**Outward shift of the neighbours and maximum shift of a host atom of hafnium vacancies in crystals that contain sulfur**

The outward shift of the neighbours and maximum shift of a host atom shown here were obtained from PBE+D3(BJ) calculations in the unnamed code for 11 hafnium vacancies in crystals that contain sulfur.

```
crystal	crystal structure	defect	mean outward shift of neighbours (Å)	max. shift of a host atom (Å)
Hf3Sn3Te4Se2S6	P3	Hf vacancy, cell of 35 atoms	0.051	1.59
HfSeS	P3m1	Hf vacancy, +1.5% biaxial strain in the (0001) plane, cell of 26 atoms	0.208	0.97
Hf5Se3S7	P3m1	Hf vacancy (site 2 of 5), cell of 44 atoms	-0.244	0.96
ZrHf3Se3S5	Cm	Hf vacancy (next to 4 S and 2 Se), cell of 23 atoms	0.021	0.91
ZrHf2S6	C2/m	Hf vacancy, cell of 26 atoms	-0.036	0.90
ZrHfTe2S2	P3m1	Hf vacancy, cell of 23 atoms	-0.062	0.36
Hf2TeSe2S	P3m1	Hf vacancy (next to 3 Se and 3 Te), cell of 23 atoms	0.055	0.35
Hf3Se5S	Cm	Hf vacancy (next to 1 S and 5 Se), cell of 26 atoms	-0.051	0.21
HfNbSnS6	P3m1	Hf vacancy, cell of 35 atoms	0.003	0.08
HfSnS4	P-3m1	Hf vacancy, cell of 23 atoms	-0.019	0.07
ZrHf4Ti3S16	P-3m1	Hf vacancy (site 2 of 2), cell of 23 atoms	-0.015	0.03
```

The Hf vacancy in Hf3Sn3Te4Se2S6 had the largest maximum shift of a host atom of all the crystals, 1.59 Å, whereas the maximum shift of a host atom of the Hf vacancy in ZrHf4Ti3S16 was the smallest, 0.03 Å. Within this set of crystals, outward shift of the neighbours and maximum shift of a host atom showed no clear connection. The mean maximum shift of a host atom was 0.83 Å for the 6 crystals that contain selenium and 0.29 Å for the remaining ones.